The table lists the density of states near the Fermi level, degree of spin polarisation near the Fermi level and maximum atomic spin moment of 7 crystals of three elements, calculated with revPBE in PySCF 2.15.1. These calculations were performed on structures that had already been relaxed at the PBE level.

\begin{tabular}{lrrrr}
\hline
crystal & structure & DOS within 0.2 eV of the Fermi level (states/eV per atom) & degree of spin polarisation (\%) & max. spin moment of an atom (μB) \\
\hline
Al2CoCu & P4/mmm & 0.3 & 9.49 & 0.595 \\
FeCoB2 & Amm2 & 0.6 & 31.56 & 1.175 \\
Mn3GaN & Pm-3m & 0.8 & 26.38 & 1.213 \\
CaMnSi & P4/nmm & 0.7 & 34.03 & 2.480 \\
NdGaO3 & cubic perovskite & 1.5 & 90.56 & 3.300 \\
Gd3AlC & Pm-3m & 0.5 & 25.79 & 7.209 \\
Gd3AlB & Pm-3m & 1.0 & 63.10 & 7.265 \\
\hline
\end{tabular}

In general, a higher density of states near the Fermi level goes with a higher degree of spin polarisation near the Fermi level in this table, although the relation does not hold for every pair. An exception to this tendency is Mn3GaN: its density of states near the Fermi level is higher than that of FeCoB2 (0.8 states/eV per atom against 0.6 states/eV per atom), yet its degree of spin polarisation near the Fermi level is lower (26.38 % against 31.56 %). The highest degree of spin polarisation near the Fermi level in the table is found for NdGaO3 (90.56 %), the lowest for Al2CoCu (9.49 %).